# Computed density, minimum direct gap and mean nearest-neighbour distance of selected crystals of space group R3c

Listed below are the calculated density, minimum direct gap and mean nearest-neighbour distance of 10 crystals of space group R3c. The calculations were done with r2SCAN in the unnamed code. No calculation is needed for the mean atomic mass, which follows from the formula.

```
crystal   density (g/cm³)  mean atomic mass (u)  minimum direct gap (eV)  mean nearest-neighbour distance (Å)
HfCdO3               8.82                 67.78                    3.063                                 2.09
LiTaO3               7.45                 47.18                    4.382                                 1.94
GaInO3               7.03                 46.51                    2.507                                 1.97
TaAgS3               6.26                 77.00                    1.190                                 2.35
SrTiO3               5.10                 36.70                    2.476                                 2.06
NaNbSe3              4.69                 70.56                    1.014                                 2.51
LiNbO3               4.64                 29.57                    4.076                                 1.91
KTaS3                4.54                 63.25                    0.996                                 2.46
Li3BiS3              3.87                 46.57                    3.150                                 2.42
ScInC3N6             3.06                 25.44                    3.215                                 1.40
```

In most cases, a larger minimum direct gap goes together with a smaller mean nearest-neighbour distance. A comparison of Li3BiS3 with SrTiO3 runs against this tendency: Li3BiS3 has a larger minimum direct gap (3.150 eV against 2.476 eV), and yet its mean nearest-neighbour distance, 2.42 Å, is larger than the 2.06 Å of SrTiO3. Among the crystals in the table, NaNbSe3 has the largest mean nearest-neighbour distance (2.51 Å) and ScInC3N6 has the smallest mean nearest-neighbour distance (1.40 Å).